The values below are calculated, not measured. They give the static permittivity, volume per atom, band gap and electronic permittivity of 8 crystals of space group Imm2 that contain oxygen, from PBEsol runs in VASP 6.6.1.

```
crystal       static relative permittivity  volume per atom (Å³)  band gap (eV)  electronic relative permittivity
Zr2HfTiO8                               63                12.029           2.56                               5.6
ZrHf2TiO8                               58                11.937           2.58                               5.5
Si2GeSnO8                               29                 9.337           2.57                               4.0
SrSc2TiO6                               22                12.238           2.76                               4.9
MgSiO3                                  12                 8.655           4.56                               3.3
MgZnAl2Ga2O8                            10                 9.964           3.49                               3.6
CsRbO2                                   7                23.641           1.75                               3.0
Na3PN2O6                                 6                14.143           2.33                               2.5
```

The table shows a trend. When the volume per atom is larger, the band gap is mostly smaller. Compare SrSc2TiO6 and Si2GeSnO8: volume per atom 12.238 Å³ and 9.337 Å³, band gap 2.76 eV and 2.57 eV. Here the crystal with the larger volume per atom has the larger band gap, against the trend.